# The minimum optical phonon frequency, maximum zone-centre phonon frequency without LO shift and volume per atom of crystals that contain oxygen from calculation

We calculated the minimum optical phonon frequency, maximum zone-centre phonon frequency without LO shift and volume per atom of 7 crystals that contain oxygen with rigid-ion Morse in LAMMPS and list the results below. The mean atomic mass requires no calculation, since the formula alone fixes it.

| crystal | min. optical phonon at Γ (cm⁻¹) | max. phonon at Γ, no LO shift (cm⁻¹) | volume per atom (Å³) | mean atomic mass (u) |
|---|---|---|---|---|
| ZrGeO4 (I4_1/a) | 165.94 | 903.82 | 10.536 | 38 |
| Al2O3 (R3m) | 200.29 | 882.67 | 8.787 | 20 |
| SiSn3O8 (Immm) | 130.52 | 931.71 | 11.055 | 43 |
| GeSn3O8 (Cmmm) | 166.90 | 890.24 | 11.280 | 46 |
| Mg2ZrSnO6 (I4/m) | -250.90 | 987.48 | 12.389 | 35 |
| Si3GeO8 (Immm) | 182.44 | 1035.44 | 8.620 | 24 |
| CaZrO3 (I4/mcm) | -167.28 | 973.71 | 13.352 | 36 |

No crystal in the table exceeds Al2O3 in minimum optical phonon frequency, at 200.29 cm⁻¹, and none falls below Mg2ZrSnO6, at -250.90 cm⁻¹. Ordered by minimum optical phonon frequency, the crystals fall roughly into the reverse order of volume per atom. Compared with Si3GeO8, Al2O3 has a higher minimum optical phonon frequency (200.29 cm⁻¹ against 182.44 cm⁻¹) but a larger volume per atom (8.787 Å³ against 8.620 Å³), contrary to the trend. Splitting the table into the 3 crystals that contain zirconium and the rest gives a mean minimum optical phonon frequency of -84.08 cm⁻¹ for the first group and 170.04 cm⁻¹ for the second. The phonon frequencies listed here follow the usual convention: imaginary frequencies appear as negative values, and their presence means the structure is not stable as given.